## Table of formation energy, mean nearest-neighbour distance and density for crystals of space group Pm

This table covers 18 crystals of space group Pm. Their formation energy, mean nearest-neighbour distance and density were obtained from calculations with vdW-DF-cx in SIESTA. The mean atomic mass is given by the composition alone and requires no calculation of the crystal.

| crystal | formation energy (eV/atom) | mean nearest-neighbour distance (Å) | mean atomic mass (u) | density (g/cm³) |
|---|---|---|---|---|
| K4ZnHgCl8 | -1.810 | 2.620 | 50.43 | 2.856 |
| Mg3Zn2CdS6 | -1.184 | 2.414 | 42.37 | 3.130 |
| Na10In2Se7S | -1.081 | 2.748 | 52.22 | 3.294 |
| NbAlBr2N2 | -1.174 | 2.199 | 51.28 | 4.894 |
| Ge4TeSe3 | -0.233 | 2.641 | 81.88 | 5.485 |
| Sn4Te5S3 | -0.249 | 2.805 | 100.75 | 5.856 |
| TiNi3Si3Ge | -0.369 | 2.372 | 47.60 | 5.913 |
| Nb4Te5S3 | -0.713 | 2.616 | 92.15 | 6.231 |
| Mo4Te5S3 | -0.432 | 2.581 | 93.17 | 6.523 |
| Nb2W2TeSeS6 | -0.996 | 2.467 | 79.37 | 6.684 |
| TiPd3Si3Ge | -0.452 | 2.508 | 65.50 | 7.126 |
| W3MoSe8 | -0.502 | 2.565 | 106.60 | 8.462 |
| W4Te5S3 | -0.283 | 2.592 | 122.46 | 8.532 |
| ZrTa3Si3Ge | -0.458 | 2.538 | 98.87 | 10.222 |
| TiPt3Si3Ge | -0.565 | 2.469 | 98.75 | 10.409 |
| InAg9AuGe | -0.001 | 2.884 | 112.94 | 10.704 |
| InAg9AuBi | 0.005 | 2.902 | 124.30 | 11.183 |
| AgAuPdSn | -0.203 | 2.844 | 132.49 | 12.323 |

A higher density tends to go with a higher mean atomic mass, although not in every case. One departure from the trend concerns TiPd3Si3Ge and Sn4Te5S3. The density is 7.126 g/cm³ for TiPd3Si3Ge and 5.856 g/cm³ for Sn4Te5S3, while the mean atomic mass is 65.50 u and 100.75 u respectively, so the mean atomic mass of TiPd3Si3Ge is lower. The lower density of Sn4Te5S3 compared with TiPd3Si3Ge follows entirely from its larger volume per atom, 28.57 Å³ against 15.26 Å³, which outweighs its heavier atoms.